Each row is one of 11 crystals that contain tin, and the columns give the volume per atom and maximum zone-centre phonon frequency without LO shift. The numbers are calculated, using MACE-MPA-0 as implemented in MACE.

```
crystal,structure,volume per atom (Å³),"max. phonon at Γ, no LO shift (cm⁻¹)"
SnSiO4,I-4m2,11.588,807.0
Ca2TiSnO6,Pmm2,13.080,744.2
TiSnPb2O6,Pm,13.728,678.5
BaSnSO6,F-43m,12.886,627.0
CaRu2SnO6,R32,11.909,542.0
Si3Ge3SnC,Cm,19.697,526.5
CsSnP,P4/nmm,44.242,409.8
Si3Ge6Sn,Cm,23.348,385.1
Ge3Sn,P-6m2,26.166,250.8
Ti3Sn,Cu3Au type,18.000,187.3
Ge2SnTe2Se,Imm2,28.468,171.8
```

Roughly speaking, the crystals with the higher maximum zone-centre phonon frequency without LO shift are the ones with the smaller volume per atom, though there are exceptions. CsSnP and Ti3Sn go against the trend. CsSnP has the higher maximum zone-centre phonon frequency without LO shift of the two (409.8 cm⁻¹ versus 187.3 cm⁻¹), but its volume per atom of 44.242 Å³ is larger than the 18.000 Å³ we get for Ti3Sn.

Look also at Ca2TiSnO6 and CaRu2SnO6. Here Ca2TiSnO6 has the higher maximum zone-centre phonon frequency without LO shift, 744.2 cm⁻¹ against 542.0 cm⁻¹, while its volume per atom, at 13.080 Å³, is larger than that of CaRu2SnO6, which is 11.909 Å³. For the 5 crystals that contain oxygen, the volume per atom averages 12.638 Å³, compared with 26.654 Å³ for the remaining ones. Of all the crystals here, CsSnP has the largest volume per atom, at 44.242 Å³, and SnSiO4 has the smallest, at 11.588 Å³.